This table contains 11 crystals that contain manganese. Their density of states near the Fermi level and maximum atomic spin moment were computed with LDA in CP2K. Before the present calculations, all structures had been relaxed using PBEsol. No calculation is involved in the mean atomic mass, which is given by the formula of each crystal.

\begin{tabular}{lrrr}
\hline
crystal & mean atomic mass (u) & DOS within 0.2 eV of the Fermi level (states/eV per atom) & max. spin moment of an atom (μB) \\
\hline
MnCrSb2 (Pnnm) & 87.6 & 0.59 & 3.32 \\
MnSn (P2\_13) & 86.8 & 0.63 & 2.74 \\
MnNi2Sb (Heusler) & 73.5 & 0.55 & 3.76 \\
MnAs (Pnma) & 64.9 & 0.57 & 1.95 \\
MnGaFeAs (P2\_1) & 63.9 & 0.67 & 2.11 \\
MnZn (CsCl type) & 60.2 & 0.56 & 3.05 \\
MgMnGe (P4/nmm) & 50.6 & 0.53 & 2.35 \\
MnAlCo2 (Heusler) & 49.9 & 0.56 & 2.86 \\
Mn2ZnS3 (Immm) & 45.2 & 0.51 & 4.30 \\
MnO2 (rutile) & 29.0 & 0.25 & 2.58 \\
MnCrB8 (C2/m) & 19.3 & 0.19 & 0.54 \\
\hline
\end{tabular}

Crystals with a higher mean atomic mass tend to have a higher density of states near the Fermi level as well. The tendency is not followed by MnCrSb2 and MnGaFeAs. Although the mean atomic mass of MnCrSb2 is higher (87.6 u against 63.9 u), its density of states near the Fermi level is lower than that of MnGaFeAs (0.59 states/eV per atom against 0.67 states/eV per atom). The highest density of states near the Fermi level in the table is found for MnGaFeAs (0.67 states/eV per atom), the lowest for MnCrB8 (0.19 states/eV per atom).